Crystals that contain oxygen: band gap and effective hole mass

The table below lists the band gap and effective hole mass of 12 crystals that contain oxygen, all calculated with PW91 in VASP. For the geometry, we relied on structures that had already been relaxed with r2SCAN.

\begin{tabular}{lrr}
\hline
crystal & band gap (eV) & hole mass (mₑ) \\
\hline
Sr2NbAlO6 (P4/mmm) & 0.533 & 1.255 \\
VAgO3 (Fd-3m) & 0.542 & 0.749 \\
TaAgO3 (Fd-3m) & 0.953 & 1.096 \\
Si3Sn9O16 (C222) & 1.267 & 1.729 \\
BaCu2O2 (I4\_1/amd) & 1.429 & 0.923 \\
Ge3Sn9O16 (C222) & 1.474 & 1.319 \\
Hf2TiO6 (P-3m1) & 1.812 & 0.706 \\
La2MgTiO6 (P4/mmm) & 1.857 & 0.949 \\
Zn2SiSnO6 (R3) & 2.495 & 2.151 \\
Hf2SnO6 (P-3m1) & 2.739 & 0.985 \\
LaScO3 (C2/m) & 3.018 & 1.681 \\
ZrHf2O6 (P-3m1) & 3.542 & 0.720 \\
\hline
\end{tabular}

Of all the crystals in the table, Zn2SiSnO6 has the largest effective hole mass at 2.151 mₑ, while Hf2TiO6 has the smallest effective hole mass at 0.706 mₑ. In this table, the band gap and the effective hole mass show no clear relation to each other.